For 16 oxygen-doped crystals, the change in volume per atom, distance to the site's neighbours and density of states near the Fermi level listed here come from calculations with r2SCAN, carried out in VASP 6.6.1.

| crystal | crystal structure | defect | change in volume (%) | mean distance to neighbours (Å) | DOS within 0.4 eV of the Fermi level (states/eV per atom) |
|---|---|---|---|---|---|
| BaIr2B2 | I4/mmm | O-doped, cell of 25 atoms | 2.215 | 2.3974 | 0.266 |
| ZrHf3N4 | Pm-3m | O-doped, cell of 32 atoms | 0.224 | 2.3676 | 0.290 |
| HfTa4NbC6 | P2/m | O-doped, cell of 24 atoms | 0.357 | 2.3638 | 0.273 |
| Hf4BC3 | Pm-3m | O-doped, cell of 32 atoms | -1.015 | 2.3352 | 0.176 |
| Nb2PC | P6_3/mmc | O-doped, cell of 32 atoms | 0.141 | 2.3229 | 0.390 |
| Hf2SnC | P6_3/mmc | O-doped, cell of 32 atoms | -0.855 | 2.3153 | 0.337 |
| Sc2C | CdI2 type | O-doped, cell of 27 atoms | -1.974 | 2.2908 | 0.780 |
| TaMoC2 | P-6m2 | O-doped, cell of 48 atoms | -0.154 | 2.2618 | 0.437 |
| HfTaAlC | P-3m1 | O-doped, cell of 32 atoms | -0.310 | 2.2475 | 0.335 |
| TiTaWN3 | P3m1 | O-doped, cell of 24 atoms | 0.367 | 2.2395 | 0.235 |
| TiC | rock salt | O-doped, cell of 32 atoms | -0.283 | 2.2053 | 0.173 |
| TiN | NiAs type | O-doped, cell of 36 atoms | 0.096 | 2.1659 | 0.385 |
| ScB2 | P6/mmm | O-doped, cell of 24 atoms | 0.795 | 2.0787 | 0.250 |
| WB2 | P6_3/mmc | O-doped, cell of 48 atoms | 1.122 | 1.7896 | 0.294 |
| SrN2 | I4/mmm | O-doped, cell of 24 atoms | 0.024 | 1.4566 | 0.518 |
| Si3C | C2/m | O-doped, cell of 32 atoms | -0.930 | 1.4434 | 0.073 |

Comparing the change in volume per atom with the density of states near the Fermi level reveals no obvious pattern among these crystals. The density of states near the Fermi level spans a range from 0.073 states/eV per atom for O-doped Si3C up to 0.780 states/eV per atom for O-doped Sc2C.